The formation energies of 13 crystals that contain tungsten were calculated with PBEsol. The program was CP2K. The results are in the table. The mean atomic mass needs no calculation of the crystal. The formula is enough.

| crystal | structure | formation energy (eV/atom) | mean atomic mass (u) |
|---|---|---|---|
| WSiO4 | I-4m2 | -2.01 | 46 |
| Ta2WN3 | P-6 | -1.05 | 98 |
| W2Si3Ge | Amm2 | -0.29 | 87 |
| TiWO5 | Pmn2_1 | -2.56 | 45 |
| ZrWSi4 | P2 | -0.48 | 65 |
| IrWO5 | Amm2 | -1.54 | 65 |
| TiAl2W3C2 | P3m1 | -0.28 | 85 |
| CrW2O9 | Cmmm | -1.92 | 47 |
| TiNb5W2C4 | Pm | -0.49 | 77 |
| WSe3 | P2_1/c | -0.03 | 105 |
| TaWMo3As5 | P3m1 | -0.19 | 103 |
| HfIr2WO8 | Pmmm | -1.82 | 73 |
| WSiO5 | Pmma | -2.16 | 42 |

The formation energy ranges from -2.56 eV/atom for TiWO5 to -0.03 eV/atom for WSe3. There is a trend. A higher mean atomic mass tends to go with a higher formation energy.

The trend has exceptions. One is Ta2WN3. Its mean atomic mass is 98 u, above the 65 u of ZrWSi4. But its formation energy, -1.05 eV/atom, is lower than the -0.48 eV/atom of ZrWSi4. 6 crystals in the table contain oxygen. Their mean formation energy is -2.00 eV/atom. The other crystals have a mean formation energy of -0.40 eV/atom.